# Mean nearest-neighbour distances, calculated for crystals of space group P3m1

For 13 crystals of space group P3m1, mean nearest-neighbour distances were calculated with PBEsol in Quantum ESPRESSO, and the table gives the results. The mean atomic mass is not a calculated result but follows from the formula.

| crystal | mean nearest-neighbour distance (Å) | mean atomic mass (u) |
|---|---|---|
| BaBeSe2 | 2.4481 | 76.07 |
| Zn3CuO4 | 1.9554 | 40.46 |
| WMoSi2C4 | 1.9170 | 48.00 |
| YAgSO | 2.2010 | 61.21 |
| AlIn4BN6 | 1.9460 | 48.43 |
| Zn5CdS6 | 2.3297 | 52.64 |
| ZnGeAsP | 2.3456 | 60.98 |
| Si7C | 2.1775 | 26.08 |
| Al3NiPtRh | 2.5286 | 72.94 |
| AlB3As2N2 | 1.8412 | 29.66 |
| Zr3Al2W3C4 | 2.2793 | 77.27 |
| AlIn5As2P4 | 2.5144 | 72.90 |
| CoAg | 2.5240 | 83.40 |

Where the mean nearest-neighbour distance is larger, the mean atomic mass is mostly higher too. An exception is Si7C. Its mean nearest-neighbour distance, 2.1775 Å, is larger than that of WMoSi2C4, 1.9170 Å, but its mean atomic mass, 26.08 u, is lower than the 48.00 u of WMoSi2C4. AlIn5As2P4 and Zr3Al2W3C4 are also an exception: AlIn5As2P4 has the larger mean nearest-neighbour distance (2.5144 Å against 2.2793 Å), yet its mean atomic mass is lower (72.90 u against 77.27 u).